For each of 7 crystals of space group Pm-3m that contain boron, the following table gives the lattice parameter a and bulk modulus as calculated with PET-OMat-S in UPET 0.3.1.

| crystal | a (Å) | bulk modulus (GPa) |
|---|---|---|
| La3AlB | 5.286 | 45 |
| BaB6 | 4.275 | 127 |
| CaB6 | 4.145 | 134 |
| SrB6 | 4.195 | 149 |
| AlFe3B | 3.804 | 168 |
| TiTa3B4 | 4.579 | 227 |
| TaNb3B4 | 4.618 | 228 |

Comparing the lattice parameter a with the bulk modulus across the table reveals no systematic trend.